Calculated here with LDA in FLEUR: density of states near the Fermi level and Fermi velocity of 9 crystals of the CdI2 type, one row per crystal. Structures were relaxed beforehand with PBE.

```
crystal  DOS within 0.2 eV of the Fermi level (states/eV per atom)  mean Fermi velocity (×10⁵ m/s)
Al2In                                                         0.42                          12.934
PdTe2                                                         0.50                           6.061
Co2Pd                                                         0.93                           3.561
Ir2Ru                                                         0.92                           6.355
Al2Tl                                                         0.45                          11.410
BaSi2                                                         0.35                           5.637
Pd2Rh                                                         2.02                           2.832
Al2Si                                                         0.41                          13.195
Co2Ru                                                         1.54                           3.130
```

Range of Fermi velocity: from 2.832 ×10⁵ m/s for Pd2Rh up to 13.195 ×10⁵ m/s for Al2Si. Crystals with a higher Fermi velocity tend to have a lower density of states near the Fermi level, though not in every case. An exception is Al2Tl against BaSi2. Its Fermi velocity is higher (11.410 ×10⁵ m/s against 5.637 ×10⁵ m/s), yet its density of states near the Fermi level is higher (0.45 states/eV per atom against 0.35 states/eV per atom). The 3 crystals that contain aluminium have a mean Fermi velocity of 12.513 ×10⁵ m/s, against 4.596 ×10⁵ m/s for the rest.